Change in volume per atom, substitution energy and distance to the site's neighbours across hafnium-doped crystals that contain selenium

Below you'll find 7 hafnium-doped crystals that contain selenium with their change in volume per atom, substitution energy and distance to the site's neighbours. These are calculated values. The method was r2SCAN, run in the unnamed code.

```
crystal      crystal structure                      defect  change in volume (%)  substitution energy (eV)  mean distance to neighbours (Å)
Cu3SbSe4                 I-42m  Hf-doped, cell of 32 atoms                -0.515                    -3.013                             2.54
ZnCuAgSnSe4                I-4  Hf-doped, cell of 32 atoms                -0.283                    -2.361                             2.53
Cu2ZnSnSe4               I-42m  Hf-doped, cell of 40 atoms                -0.264                    -2.225                             2.54
SrAgBiSe3               P2_1/m  Hf-doped, cell of 24 atoms                -2.531                    -2.023                             2.74
Ti3Se4                  P6_3/m  Hf-doped, cell of 28 atoms                 1.286                    -0.035                             2.65
TiSe                 NiAs type  Hf-doped, cell of 36 atoms                 0.791                     0.189                             2.65
Ti5Se4                    I4/m  Hf-doped, cell of 27 atoms                 1.245                     0.313                             2.73
```

Hf-doped Ti3Se4 has the largest change in volume per atom in the table, at 1.286 %. Hf-doped SrAgBiSe3 has the smallest, at -2.531 %. Crystals with a higher substitution energy mostly have a larger change in volume per atom as well. It is a tendency, not a strict rule. Against this, Hf-doped SrAgBiSe3 has a higher substitution energy than Hf-doped ZnCuAgSnSe4 (-2.023 eV against -2.361 eV). Its change in volume per atom, -2.531 %, is smaller than that of Hf-doped ZnCuAgSnSe4, -0.283 %. For the 3 crystals that contain titanium, I get a mean change in volume per atom of 1.107 %. The remaining ones give -0.898 %. Each defect is neutral. Its energy is for atoms exchanged with the pure elements.